### Mean nearest-neighbour distance and formation energy of crystals of space group P-6m2

For 11 crystals of space group P-6m2, the following table gives the mean nearest-neighbour distance and formation energy as calculated with PBE in CP2K. Unlike the other columns, the mean atomic mass needs no calculation: it comes straight from the formula.

```
crystal    mean atomic mass (u)  mean nearest-neighbour distance (Å)  formation energy (eV/atom)
AgAu2Sn                  155.13                               2.7864                       0.002
Y2Te2Se                  102.40                               2.9543                      -1.385
Cs4SnPBr3                102.34                               3.4266                      -1.174
HfTa2NbN4                 86.17                               2.2098                      -1.334
KSn2AsBr2                 85.21                               3.1413                      -0.780
Zr4AlGe                   77.42                               2.8595                      -0.489
Nb2SeS                    74.21                               2.5602                      -0.770
AlW2N3                    72.78                               2.1624                      -0.407
SrScGeH                   51.55                               2.4876                      -0.562
LaAlO3                    42.78                               2.1144                      -2.585
Al2GaInO6                 33.45                               2.0015                      -1.932
```

If you sort the crystals by mean nearest-neighbour distance, the mean atomic mass generally climbs along with it, if not at every single step. KSn2AsBr2 goes against this: its mean nearest-neighbour distance is larger than that of AgAu2Sn (3.1413 Å against 2.7864 Å), yet its mean atomic mass is lower (85.21 u against 155.13 u). The mean nearest-neighbour distance ranges from 2.0015 Å for Al2GaInO6 up to 3.4266 Å for Cs4SnPBr3.